Here 9 crystals of space group P3m1 that contain nitrogen appear with their Debye temperature, elastic constant C33 and Poisson's ratio, each computed with PET-OMat-S using UPET 0.3.1.

| crystal | elastic Debye temperature (K) | C33 (GPa) | Poisson's ratio |
|---|---|---|---|
| Al6PN5 | 787.24 | 311.4 | 0.2538 |
| HfNbAlN3 | 577.92 | 432.6 | 0.2769 |
| ScGaInN3 | 526.47 | 345.8 | 0.2976 |
| TiNbVN3 | 671.77 | 385.2 | 0.3037 |
| Sc3Ga5N8 | 530.80 | 250.6 | 0.3045 |
| HgSnN2 | 260.29 | 193.6 | 0.3439 |
| YScGaN3 | 450.83 | 343.4 | 0.3602 |
| AlIn2Sb2N | 183.77 | 98.4 | 0.3603 |
| RuW3N4 | 346.50 | 610.0 | 0.3804 |

The Poisson's ratio peaks at 0.3804 for RuW3N4 and bottoms out at 0.2538 for Al6PN5. Crystals with a higher Debye temperature mostly have a lower Poisson's ratio. Compare TiNbVN3 with HfNbAlN3: TiNbVN3 has the higher Debye temperature (671.77 K versus 577.92 K) but the higher Poisson's ratio (0.3037 versus 0.2769).